A table of mean nearest-neighbour distance and band gap for crystals of space group P3m1

The 15 crystals of space group P3m1 in the following table are characterised by their mean nearest-neighbour distance and band gap, each value being the result of a calculation with MS2 in VASP. These results do not establish that each crystal can be made, since calculations of this kind cannot show that. Some of the crystals exist only on paper.

```
crystal	mean nearest-neighbour distance (Å)	band gap (eV)
ScAl3N4	1.910	3.2
ScAl2N3	1.921	3.1
Ti2MoCN2	2.106	0.0
Ti2NbCN2	2.133	0.0
ScIn3N4	2.143	0.5
HfTaNbN3	2.199	0.0
TaNbWC3	2.200	0.0
Ge5Sn2C	2.357	0.0
GaAlP2	2.358	1.9
Si3Ge5	2.401	0.6
SiGe6Sn5	2.534	0.0
Al2InSb2As	2.630	0.2
Cd5HgTe3S3	2.638	0.0
Cd2TeSe	2.695	0.5
HgPb5Te3S3	2.852	0.2
```

The mean nearest-neighbour distance and the band gap of these crystals do not appear to be related in any clear way.